### Minimum direct gaps of crystals of four elements

The table below lists the minimum direct gaps of 10 crystals of four elements, calculated with SCAN in VASP. All calculations started from structures that had been relaxed with PBEsol. Unlike the other columns, the mean atomic mass followed directly from the formula.

| crystal | structure | minimum direct gap (eV) | mean atomic mass (u) |
|---|---|---|---|
| BaHfFe2O6 | R3 | 1.737 | 52.4 |
| Y2WSiO8 | I-4 | 3.365 | 43.1 |
| ZrGe2SnO6 | I4mm | 2.791 | 45.1 |
| TaNbZnO6 | P4_2nm | 2.977 | 48.4 |
| Ba2TaBiO6 | Pmm2 | 2.510 | 76.1 |
| NaMgVO4 | Cmcm | 4.011 | 23.2 |
| CdPbTeSe | R3m | 1.063 | 131.5 |
| K2Sr3La2O7 | Immm | 2.582 | 52.2 |
| Li2TaNbO6 | Pmm2 | 2.428 | 38.4 |
| BaCa2Sn3O9 | P4/mmm | 2.977 | 47.8 |

As a tendency, a higher mean atomic mass went with a smaller minimum direct gap in this table. The trend did not hold for TaNbZnO6 and Li2TaNbO6: TaNbZnO6 had the higher mean atomic mass (48.4 u, against 38.4 u for Li2TaNbO6), but its minimum direct gap, 2.977 eV, was larger than that of Li2TaNbO6, 2.428 eV.